The ionisation energy, band gap and electron affinity of films with (111) faces

This table gathers the ionisation energy, band gap and electron affinity of 12 films with (111) faces, all computed at the HSE06 level with VASP 6.6.1. The geometries were not optimised in these calculations but taken from an earlier relaxation with PBE.

| crystal | crystal structure | film | ionisation energy (eV) | band gap (eV) | electron affinity (eV) |
|---|---|---|---|---|---|
| Cu2O(111) | Pn-3m | 10.0 Å | 5.73 | 1.85 | 3.9 |
| Ag2O(111) | Pn-3m | 5.6 Å | 6.07 | 1.58 | 4.5 |
| Si(111) | diamond | 6.3 Å, H-capped | 5.35 | 2.14 | 3.2 |
| Rb2SnBr6(111) | Fm-3m | 6.4 Å | 7.30 | 2.77 | 4.5 |
| Cs2TeCl6(111) | Fm-3m | 18.7 Å | 6.74 | 3.64 | 3.1 |
| PbF2(111) | fluorite | 13.8 Å | 7.63 | 5.66 | 2.0 |
| SrH2(111) | – | 10 Å, H at the surface | 4.76 | 2.59 | 2.2 |
| Sr3H4Br2(111) | – | 10 Å, Br at the surface | 7.32 | 3.00 | 4.3 |
| SrF2(111) | – | 10 Å, F at the surface | 9.25 | 8.10 | 1.1 |
| Ge(111) | diamond | 6.7 Å, H-capped | 5.04 | 1.26 | 3.8 |
| BaF2(111) | fluorite | 3.6 Å | 8.58 | 7.33 | 1.3 |
| MgTe2(111) | Pa-3 | 12.3 Å | 6.06 | 1.38 | 4.7 |

The band gap ranges from 1.26 eV for Ge(111) to 8.10 eV for SrF2(111). Broadly speaking, band gap and ionisation energy increase together in this table. The tendency does not hold everywhere. For SrH2(111), the band gap is 2.59 eV, above the 1.38 eV of MgTe2(111), but the ionisation energy of SrH2(111), 4.76 eV, is lower than that of MgTe2(111), 6.06 eV.